## Computed lattice parameter c, band gap and lattice parameter b for crystals of space group P2_1/c that contain oxygen

The following table holds lattice parameter c, band gap and lattice parameter b of 8 crystals of space group P2_1/c that contain oxygen, as computed with LAK in VASP 6.6.1.

\begin{tabular}{lrrr}
\hline
crystal & c (Å) & band gap (eV) & b (Å) \\
\hline
TaNbO4 & 5.7673 & 0.0 & 4.9644 \\
TaVO4 & 5.6173 & 0.4 & 4.7141 \\
TaIrO4 & 5.6650 & 0.8 & 4.8224 \\
Pb2O3 & 7.9365 & 1.3 & 5.7488 \\
Sn2O3 & 7.7463 & 1.7 & 5.4442 \\
Ge2O3 & 7.2168 & 2.3 & 4.9595 \\
ZrTiO4 & 5.6852 & 2.6 & 4.7877 \\
ZrHfO4 & 5.8579 & 4.2 & 4.8732 \\
\hline
\end{tabular}

The lattice parameter b and the lattice parameter c tend to rise together here: a larger lattice parameter b usually comes with a larger lattice parameter c. Compare TaNbO4 with Ge2O3: the lattice parameter b of TaNbO4 is larger (4.9644 Å against 4.9595 Å), and still its lattice parameter c is smaller, at 5.7673 Å against 7.2168 Å. For the 3 entries that contain tantalum, the mean lattice parameter c comes to 5.6832 Å. The other entries give 6.8885 Å.